The following surface energy and electron affinity of 10 films with (010) faces were calculated with GPAW 26.7.0 at the LDA level.

| crystal | crystal structure | film | surface energy (J/m²) | electron affinity (eV) |
|---|---|---|---|---|
| Ga2InAs3(010) | Imm2 | 12.2 Å | 0.764 | 4.43 |
| YTaO4(010) | P2/c | 10.7 Å | 0.955 | 3.73 |
| ZnCd2SeS2(010) | Cm | 4.0 Å | 0.436 | 3.94 |
| Al2GaP3(010) | Imm2 | 17.5 Å | 1.122 | 4.65 |
| Ga3AsP2(010) | Imm2 | 5.8 Å | 1.011 | 5.23 |
| ZnCd2Te2S(010) | Imm2 | 6.5 Å | 0.447 | 4.37 |
| HfO2(010) | P2_1/c | 7.7 Å | 3.014 | 2.07 |
| K2PtS2(010) | Immm | 13.7 Å | 0.583 | 3.71 |
| Al3Sb2As(010) | Imm2 | 6.3 Å | 0.780 | 5.21 |
| ZnCdHgS3(010) | Imm2 | 7.9 Å | 0.483 | 4.67 |

Sorting by electron affinity does not bring the surface energies into any clear order.